### Distance to the site's neighbours and substitution energy of point defects in crystals that contain nitrogen

The distance to the site's neighbours and substitution energy shown for the following 9 point defects in crystals that contain nitrogen were obtained by calculation, with SevenNet-0 as the method and SevenNet as the code.

| crystal | crystal structure | defect | mean distance to neighbours (Å) | substitution energy (eV) |
|---|---|---|---|---|
| Ti4CN3 | Pm-3m | O-doped, cell of 32 atoms | 2.124 | -3.179 |
| TiN | NiAs type | O-doped, cell of 36 atoms | 2.136 | -1.787 |
| GaAlN2 | P3m1 | O-doped, cell of 36 atoms | 2.029 | -2.044 |
| ZnSnN2 | R3m | O-doped, cell of 28 atoms | 2.229 | -2.361 |
| Th2SeN2 | I4/mmm | As-doped, cell of 25 atoms | 3.812 | 1.950 |
| HfTiN | Cmmm | O-doped, cell of 24 atoms | 2.203 | -0.808 |
| InN | rock salt | Se-doped, cell of 32 atoms | 2.618 | 1.893 |
| Zr2CN | R-3m | Hf-doped, cell of 28 atoms | 2.307 | -0.255 |
| ZrN | rock salt | C-doped, cell of 32 atoms | 2.298 | 1.298 |

As a rule, the substitution energy is higher where the distance to the site's neighbours is larger, though the trend is not strict. The trend does not hold for O-doped ZnSnN2 and O-doped TiN. Although O-doped ZnSnN2 has a larger distance to the site's neighbours (2.229 Å versus 2.136 Å), its substitution energy is lower, at -2.361 eV compared with -1.787 eV. The largest distance to the site's neighbours in the table belongs to As-doped Th2SeN2, at 3.812 Å, and the smallest to O-doped GaAlN2, at 2.029 Å.

Each defect is neutral, and its energy is computed for atoms exchanged with the pure elements.